### Crystals of space group P-4m2 that contain arsenic: calculated band gap and density

Below are 14 crystals of space group P-4m2 that contain arsenic. Their band gap and density come from PBE calculations carried out in the unnamed code.

```
crystal	band gap (eV)	density (g/cm³)
ZnSnAs2	0.00	5.28
AlBAs2	0.63	4.21
Al2SbAs	0.69	3.90
GaSbAs2	0.00	4.89
Ga2AsN	0.00	5.55
Ga3AlAs4	0.53	4.70
AlInAs2	0.48	4.60
GaInAs2	0.00	5.22
Li2Zn2AsP	0.97	4.14
B2SbAs	0.84	5.64
In2AsP	0.00	4.98
Ti2Co2SbAs	1.13	7.14
AlInAsP	0.85	4.14
AlSbAs2	0.00	4.35
```

- B2SbAs and AlInAsP have nearly the same band gap, 0.84 eV and 0.85 eV, but clearly different densities, 5.64 g/cm³ and 4.14 g/cm³.
- The band gap and the density vary here without a clear connection.
- Of the crystals listed, 4 contain gallium. Their mean band gap is 0.13 eV, compared with 0.56 eV for the others.